This table presents the band gaps of 10 crystals of space group Cm. The values were computed with PBE using Quantum ESPRESSO 7.5. Unlike the other columns, the mean atomic mass is determined by the formula alone and was not calculated.

```
crystal	mean atomic mass (u)	band gap (eV)
In4As3P	89.38	0.00
Ni2PdPtIr4Si8	88.28	0.00
ZnSn5O6	62.91	1.18
TaMo5N6	62.06	0.00
Ga2AsP	61.34	0.81
TaNbAg2O6	58.56	1.77
Al4SbAs3	56.81	0.95
GaAlP2	39.66	1.66
LuAl2GaO6	39.47	3.27
ScAl2GaO6	26.46	3.47
```

As a rule, those crystals whose mean atomic mass is higher have a band gap that is smaller. An exception is ZnSn5O6 compared with Ga2AsP. Its mean atomic mass is higher: 62.91 u versus 61.34 u. Its band gap is larger: 1.18 eV versus 0.81 eV. Averaged over the 4 crystals that contain oxygen, the band gap is 2.42 eV. For the remaining crystals the average is 0.57 eV. A similar mean atomic mass does not imply a similar band gap: GaAlP2 and LuAl2GaO6 have mean atomic masses of 39.66 u and 39.47 u but band gaps of 1.66 eV and 3.27 eV.